## Computed lattice parameter b and formation energy for a set of crystals of space group Immm that contain carbon

In the table, 12 crystals of space group Immm that contain carbon are listed together with their lattice parameter b and formation energy, obtained from PET-OMat-S calculations performed in UPET.

\begin{tabular}{lrr}
\hline
crystal & b (Å) & formation energy (eV/atom) \\
\hline
Hf2TiC3 & 4.562 & -0.92 \\
HfNb2C3 & 4.548 & -0.70 \\
ZrTa2C3 & 4.548 & -0.77 \\
Hf2Ta3C5 & 4.540 & -0.82 \\
Zr2NbCN2 & 4.524 & -1.32 \\
ZrTi2C3 & 4.488 & -0.82 \\
Sc3RuC4 & 4.463 & -0.51 \\
Ta3NiC4 & 4.454 & -0.18 \\
Ta4VC5 & 4.435 & -0.59 \\
Ta2NbV2C5 & 4.380 & -0.51 \\
Mg3NiC4 & 4.334 & 0.16 \\
Sc3CoC4 & 4.331 & -0.51 \\
\hline
\end{tabular}

The formation energies range from -1.32 eV/atom for Zr2NbCN2 to 0.16 eV/atom for Mg3NiC4. The lattice parameters b roughly run against the formation energies, with the smaller lattice parameters b found mostly among the crystals of higher formation energy. A counterexample is HfNb2C3, whose formation energy (-0.70 eV/atom) is higher than that of Zr2NbCN2 (-1.32 eV/atom) but whose lattice parameter b (4.548 Å) is larger than the value for Zr2NbCN2 (4.524 Å). The mean formation energy is -0.97 eV/atom among the 3 crystals that contain zirconium and -0.51 eV/atom among those that do not.